This page collects the calculated substitution energy and change in volume per atom of 17 arsenic-doped crystals, obtained with r2SCAN in the unnamed code.

<table>
<tr><th>crystal</th><th>crystal structure</th><th>defect</th><th>substitution energy (eV)</th><th>change in volume (%)</th></tr>
<tr><td>BaSi2</td><td>P4_332</td><td>As-doped, cell of 24 atoms</td><td>-0.397</td><td>1.12</td></tr>
<tr><td>SrSi2</td><td>P4_332</td><td>As-doped, cell of 24 atoms</td><td>-0.210</td><td>1.05</td></tr>
<tr><td>La5Sb3</td><td>P6_3/mcm</td><td>As-doped, cell of 32 atoms</td><td>-0.158</td><td>-1.04</td></tr>
<tr><td>Nb3Si</td><td>Pm-3n</td><td>As-doped, cell of 32 atoms</td><td>-0.132</td><td>0.22</td></tr>
<tr><td>YSi3</td><td>I4/mmm</td><td>As-doped, cell of 32 atoms</td><td>-0.058</td><td>0.84</td></tr>
<tr><td>Ge3Sn</td><td>R3m</td><td>As-doped, cell of 28 atoms</td><td>0.202</td><td>0.95</td></tr>
<tr><td>Pt2Si3</td><td>P6_3/mmc</td><td>As-doped, cell of 40 atoms</td><td>0.561</td><td>0.70</td></tr>
<tr><td>HfNi2Si2</td><td>I4/mmm</td><td>As-doped, cell of 45 atoms</td><td>0.614</td><td>0.44</td></tr>
<tr><td>VSi2</td><td>P6_422</td><td>As-doped, cell of 27 atoms</td><td>0.637</td><td>0.82</td></tr>
<tr><td>InCuSe2</td><td>I-42d</td><td>As-doped, cell of 32 atoms</td><td>1.059</td><td>-0.21</td></tr>
<tr><td>HgSe</td><td>zinc blende</td><td>As-doped, cell of 32 atoms</td><td>1.180</td><td>-0.47</td></tr>
<tr><td>Ir</td><td>fcc</td><td>As-doped, cell of 36 atoms</td><td>1.455</td><td>0.27</td></tr>
<tr><td>HgS</td><td>zinc blende</td><td>As-doped, cell of 54 atoms</td><td>1.604</td><td>0.50</td></tr>
<tr><td>Ba2CuHgS4</td><td>P4/mmm</td><td>As-doped, cell of 32 atoms</td><td>2.233</td><td>-0.57</td></tr>
<tr><td>ZnCN2</td><td>I-42d</td><td>As-doped, cell of 32 atoms</td><td>2.299</td><td>5.29</td></tr>
<tr><td>KNaSe</td><td>half-Heusler</td><td>As-doped, cell of 24 atoms</td><td>3.167</td><td>1.12</td></tr>
<tr><td>MoN</td><td>P6_3/mmc</td><td>As-doped, cell of 32 atoms</td><td>3.568</td><td>1.96</td></tr>
</table>

No clear trend connects change in volume per atom with substitution energy in this table. Of all entries, As-doped MoN has the highest substitution energy (3.568 eV) and As-doped BaSi2 the lowest substitution energy (-0.397 eV).

Only neutral defects are considered, and the pure elements serve as the source and sink for exchanged atoms.